For 15 crystals that contain oxygen, the formation energy and elastic constant C12 given here were calculated with PBEsol, using VASP.

```
crystal	formation energy (eV/atom)	C12 (GPa)
HfO2 (P4_2/nmc)	-3.6421	245
VO2 (P4_2/mnm)	-2.4697	244
PdAs2O6 (P-31m)	-1.0140	176
SnSiO4 (P-42_1m)	-2.2154	169
MgRh2O4 (spinel)	-1.3593	161
YAlGaInO6 (R3)	-2.5747	161
ZnSnO3 (R32)	-1.6089	153
LaCeO3 (P3m1)	-3.4156	128
TlCuO2 (P-4m2)	-0.5129	100
LiTiO2 (I4_1/amd)	-2.7708	98
ZnCdSn2O4 (P4/mmm)	-0.9422	96
Cs2TaNbO6 (P4/mmm)	-2.4626	96
Ca3MgO4 (P4/mmm)	-2.9274	67
Li7NbO6 (R3)	-2.2250	64
GeCO4 (I-4)	-1.3968	2
```

The elastic constant C12 ranges from 2 GPa for GeCO4 to 245 GPa for HfO2. Comparing the elastic constant C12 with the formation energy across the table reveals no evident trend.